### The minimum direct gaps of crystals of space group Pa-3

In this section we look at 7 crystals of space group Pa-3, whose minimum direct gaps were calculated with LDA in FLEUR and are given in the table below. All crystal structures had first been relaxed with r2SCAN, and the calculations were then carried out on those structures. The column for the mean atomic mass requires no calculation, as it is given by the formula of each crystal.

| crystal | minimum direct gap (eV) | mean atomic mass (u) |
|---|---|---|
| SnO2 | 0.911 | 50.2 |
| GeO2 | 1.198 | 34.9 |
| PtP2 | 1.471 | 85.7 |
| ZnO2 | 2.303 | 32.5 |
| GeN2 | 2.950 | 33.5 |
| MgH2 | 3.050 | 8.8 |
| SiO2 | 4.500 | 20.0 |

In most cases, a crystal with a larger minimum direct gap has a lower mean atomic mass, though this should be read as a tendency rather than a strict rule. PtP2 is one case that doesn't fit. Its minimum direct gap of 1.471 eV is larger than the 0.911 eV of SnO2. Its mean atomic mass of 85.7 u is higher than the 50.2 u of SnO2.